The densities of states near the Fermi level tabulated here were calculated for 15 crystals that contain germanium. The calculations used SCAN and were run in VASP. Prior to these calculations, all structures had been relaxed using PBEsol. Mean atomic masses are included for reference. They are fixed by the composition and do not come from the calculations.

<table>
<tr><th>crystal</th><th>DOS within 0.2 eV of the Fermi level (states/eV per atom)</th><th>mean atomic mass (u)</th></tr>
<tr><td>TiCoGe2 (Pmn2_1)</td><td>0.570</td><td>63</td></tr>
<tr><td>Si3GeSn (R3m)</td><td>0.050</td><td>55</td></tr>
<tr><td>SrScFe4Ge4 (C2/m)</td><td>0.486</td><td>65</td></tr>
<tr><td>TiPdGe2 (Pmn2_1)</td><td>0.317</td><td>75</td></tr>
<tr><td>Pt3RuSi2Ge2 (Pm)</td><td>0.189</td><td>111</td></tr>
<tr><td>NiPtGe3 (P3m1)</td><td>0.461</td><td>94</td></tr>
<tr><td>La2AuSi3Ge3 (Amm2)</td><td>0.246</td><td>86</td></tr>
<tr><td>Pt2SiGe (Pmn2_1)</td><td>0.220</td><td>123</td></tr>
<tr><td>HfGe (rock salt)</td><td>0.245</td><td>126</td></tr>
<tr><td>Pd3PtSiGe3 (Pm)</td><td>0.279</td><td>95</td></tr>
<tr><td>Pd4Si3Ge (Pm)</td><td>0.222</td><td>73</td></tr>
<tr><td>TlGe2AsN4 (I-4)</td><td>0.676</td><td>60</td></tr>
<tr><td>Pd2Ge (P6_3/mmc)</td><td>0.462</td><td>95</td></tr>
<tr><td>Ge2C3 (R3m)</td><td>0.123</td><td>36</td></tr>
<tr><td>Si3Ge2SnC2 (P3m1)</td><td>0.213</td><td>47</td></tr>
</table>

The density of states near the Fermi level ranges from 0.050 states/eV per atom for Si3GeSn up to 0.676 states/eV per atom for TlGe2AsN4. The density of states near the Fermi level and the mean atomic mass do not appear to be related in any consistent way here. If the table is divided according to whether the crystals contain silicon, the 7 that do have a mean density of states near the Fermi level of 0.203 states/eV per atom and the rest 0.417 states/eV per atom. La2AuSi3Ge3 and HfGe are practically level in density of states near the Fermi level, with 0.246 states/eV per atom and 0.245 states/eV per atom, yet their mean atomic mass differs clearly, being 86 u for the former and 126 u for the latter.